# Table of change in volume per atom, substitution energy and distance to the site's neighbours: point defects in crystals that contain potassium

For 21 point defects in crystals that contain potassium we have calculated the change in volume per atom, substitution energy and distance to the site's neighbours with PET-OMat-S, and the runs were done in UPET 0.3.1. The results are tabulated below.

```
crystal     crystal structure                      defect  change in volume (%)  substitution energy (eV)  mean distance to neighbours (Å)
K4ZnAsP                   R3m  Ba-doped, cell of 28 atoms                   0.4                    −0.626                            3.759
K4CdAs2                  R-3m  Ca-doped, cell of 28 atoms                  −2.5                    −0.527                            3.669
KNa3Al2In2              P-4m2  Tl-doped, cell of 32 atoms                   0.5                     0.091                            3.273
K2Na3Br5               I4/mmm  Sr-doped, cell of 50 atoms                   0.2                    −0.529                            3.040
KMgF3        cubic perovskite  Hg-doped, cell of 35 atoms                   0.5                     4.513                            2.917
KNaMg2F6               P4/mmm  Rb-doped, cell of 40 atoms                   0.8                     0.223                            2.898
KNbO3                    Amm2  Na-doped, cell of 30 atoms                  −0.8                     0.216                            2.891
KNaTiF6                 F-43m  Ba-doped, cell of 36 atoms                   0.4                    −1.729                            2.890
K2TaNbO6                Fm-3m  Ba-doped, cell of 40 atoms                   1.0                    −2.183                            2.850
K3Au3Sb2                 R-3m  Cd-doped, cell of 32 atoms                   0.8                     0.480                            2.800
RbKH2                    R-3m  Ba-doped, cell of 28 atoms                   1.4                     0.068                            2.756
KHgSb                   P-6m2  Ag-doped, cell of 24 atoms                  −1.6                     0.185                            2.745
K2GeAs2                  Ibam  Se-doped, cell of 30 atoms                   0.2                    −0.800                            2.656
KAlF4                   I-4m2  Sr-doped, cell of 48 atoms                   0.8                    −1.230                            2.617
KCuH3                  I4/mcm   Y-doped, cell of 40 atoms                  −4.2                    −2.180                            2.429
KAuCl4                 P2_1/c  Zn-doped, cell of 24 atoms                  −2.1                    −0.739                            2.320
KZn2BBr2O3                R32  Sb-doped, cell of 63 atoms                   1.5                     2.263                            2.069
KAgGeF6                 F-43m  Sb-doped, cell of 36 atoms                   3.7                     1.251                            2.059
K2SnAs2S6                 P-3  Si-doped, cell of 33 atoms                   3.0                    −0.140                            2.053
K2PtC2                  P-3m1  Au-doped, cell of 30 atoms                   0.2                     0.745                            1.991
KB6                     Pm-3m   S-doped, cell of 28 atoms                   3.4                    −1.070                            1.954
```

In this table there is no clear relation between change in volume per atom and substitution energy. The highest substitution energy in the table belongs to Hg-doped KMgF3 (4.513 eV), and the lowest to Ba-doped K2TaNbO6 (−2.183 eV).